Here we look at 12 films that contain molybdenum. Their density of states near the Fermi level and work function were calculated in SIESTA with AM05, and the table below shows the results. All calculations start from structures that were relaxed with PBEsol in a previous step.

| crystal | crystal structure | film | DOS within 0.2 eV of the Fermi level (states/eV per atom) | work function (eV) |
|---|---|---|---|---|
| GaMo4S8(001) | F-43m | 4.8 Å | 0.389 | 4.62 |
| TaWMoSi6(001) | – | 10 Å, Ta at the surface | 0.444 | 4.59 |
| WMoSi4(110) | C2/m | 8.9 Å | 0.455 | 4.86 |
| NbWMoSi6(001) | – | 10 Å, Nb at the surface | 0.458 | 4.43 |
| WMo2Si6(001) | – | 10 Å, Mo at the surface | 0.495 | 4.58 |
| TiMoN2(10-10) | P-3m1 | 7.4 Å | 0.557 | 3.91 |
| WMoSi3Ge(010) | Amm2 | 6.8 Å | 0.697 | 4.17 |
| W4Mo(0001) | R-3m | 9.1 Å | 0.703 | 3.74 |
| NbW2Mo2(010) | Fmm2 | 4.5 Å | 0.907 | 4.22 |
| Ta2WMo2(100) | C2/m | 6.5 Å | 1.160 | 3.56 |
| CoMo(101) | P4/mmm | 4.3 Å | 1.335 | 4.59 |
| NbMo(100) | Cmmm | 6.4 Å | 1.875 | 3.19 |

On the whole, the work function falls as the density of states near the Fermi level rises: where the density of states near the Fermi level is higher, the work function is usually smaller. You can see an exception in CoMo(101) and TiMoN2(10-10): CoMo(101) has the higher density of states near the Fermi level of the two, 1.335 states/eV per atom compared with 0.557 states/eV per atom, and still its work function (4.59 eV) is larger than that of TiMoN2(10-10) (3.91 eV).